Included here are 8 crystals of space group Immm that contain nitrogen, each with its minimum direct gap, mean nearest-neighbour distance and lattice parameter b. The calculations were carried out in CP2K 2026.2 at the LDA level.

| crystal | minimum direct gap (eV) | mean nearest-neighbour distance (Å) | b (Å) |
|---|---|---|---|
| Al2GaN3 | 2.730 | 2.0118 | 4.077 |
| Al2InN3 | 2.419 | 2.0300 | 4.305 |
| Sc2InN3 | 1.528 | 2.2028 | 4.500 |
| Sc2AlN3 | 1.422 | 2.1072 | 4.378 |
| AlGa2N3 | 1.251 | 2.0529 | 4.144 |
| Y2AlN3 | 0.950 | 2.2094 | 4.742 |
| AlIn2N3 | 0.948 | 2.1548 | 4.492 |
| Sc4InN5 | 0.666 | 2.2006 | 4.472 |

Sorting the table by mean nearest-neighbour distance shows that the lattice parameter b is mostly larger where the mean nearest-neighbour distance is larger, though not in every case. AlGa2N3 and Al2InN3 go against this tendency. The mean nearest-neighbour distance of AlGa2N3 is larger (2.0529 Å compared with 2.0300 Å), but its lattice parameter b, at 4.144 Å, is smaller than the 4.305 Å of Al2InN3. Of the crystals listed, Al2GaN3 has the smallest mean nearest-neighbour distance (2.0118 Å) and Y2AlN3 the largest (2.2094 Å).